The table below lists the minimum direct gap, effective hole mass and effective electron mass of 8 crystals that contain oxygen, which I calculated with PBEsol in Quantum ESPRESSO 7.5. The crystal structures were relaxed beforehand with PBE. The mean atomic mass in the table is not a calculated result. It follows directly from the chemical formula.

```
crystal          mean atomic mass (u)  minimum direct gap (eV)  hole mass (mₑ)  electron mass (mₑ)
Cd2GeSnO6 (R3)                   51.2                     0.53            2.02               0.135
GeSnO4 (Cmmm)                    42.6                     0.58            1.39               0.162
Al3BiO6 (R3)                     38.6                     2.73            1.87               0.622
ZrO2 (fluorite)                  41.1                     3.66            0.71               0.796
Li2TaAsO6 (R3)                   36.6                     2.97            3.67               0.895
La2ZnO4 (Cmce)                   58.2                     2.18            0.75               1.234
ZrHfTiO6 (P3m1)                  46.0                     1.96            0.71               1.882
TiO2 (C2/m)                      26.6                     2.90            3.66               1.998
```

Minimum direct gap and mean atomic mass broadly move in opposite directions. Most crystals with a larger minimum direct gap have a lower mean atomic mass. An example against the trend: ZrO2 has a larger minimum direct gap than TiO2, 3.66 eV compared with 2.90 eV, and still a higher mean atomic mass, 41.1 u compared with 26.6 u. The same happens with La2ZnO4 and GeSnO4. Although La2ZnO4 has the larger minimum direct gap (2.18 eV versus 0.58 eV), its mean atomic mass is higher: 58.2 u against 42.6 u for GeSnO4.